The table below lists the ionisation energy, band gap, electron affinity and surface energy of 12 films with (100) faces that contain oxygen, all calculated with r2SCAN in GPAW.

\begin{tabular}{lrrrrrr}
\hline
crystal & crystal structure & film & ionisation energy (eV) & band gap (eV) & electron affinity (eV) & surface energy (J/m²) \\
\hline
RbO(100) & Immm & 4.2 Å & 2.0 & 1.427 & 0.6 & 0.4 \\
K2HBrO(100) & P2\_1/m & 12.6 Å & 4.7 & 4.024 & 0.7 & 0.2 \\
Mg2Ge3O8(100) & C2/m & 9.7 Å & 5.7 & 3.960 & 1.7 & 0.9 \\
HfO2(100) & C2/m & 18.9 Å & 5.9 & 4.049 & 1.9 & 1.9 \\
Hf2N2O(100) & C2/m & 17.7 Å & 5.0 & 2.365 & 2.6 & 1.9 \\
Sr2MgWO6(100) & I4/m & 11.0 Å & 5.6 & 2.168 & 3.4 & 1.5 \\
Mg4ZnO5(100) & C2/m & 8.6 Å & 4.5 & 0.527 & 3.9 & 3.3 \\
ZrHfO4(100) & Cmmm & 10.2 Å & 7.3 & 2.974 & 4.3 & 1.3 \\
HfNbNO3(100) & P2\_1 & 9.9 Å & 7.3 & 2.923 & 4.3 & 1.4 \\
NbSi2BiO8(100) & I-4m2 & 10.2 Å & 6.6 & 1.952 & 4.7 & 0.5 \\
Na3BiO4(100) & I-42m & 7.9 Å & 6.1 & 1.140 & 5.0 & 0.8 \\
In2O3(100) & C2/m & 5.8 Å & 6.5 & 1.240 & 5.3 & 0.9 \\
\hline
\end{tabular}

Crystals with a higher ionisation energy tend, on the whole, to have a larger electron affinity as well. Compare Mg2Ge3O8(100) with Mg4ZnO5(100). The ionisation energy of Mg2Ge3O8(100) is higher (5.7 eV against 4.5 eV), while its electron affinity is smaller (1.7 eV against 3.9 eV). Of all the crystals listed, In2O3(100) has the largest electron affinity (5.3 eV) and RbO(100) the smallest (0.6 eV).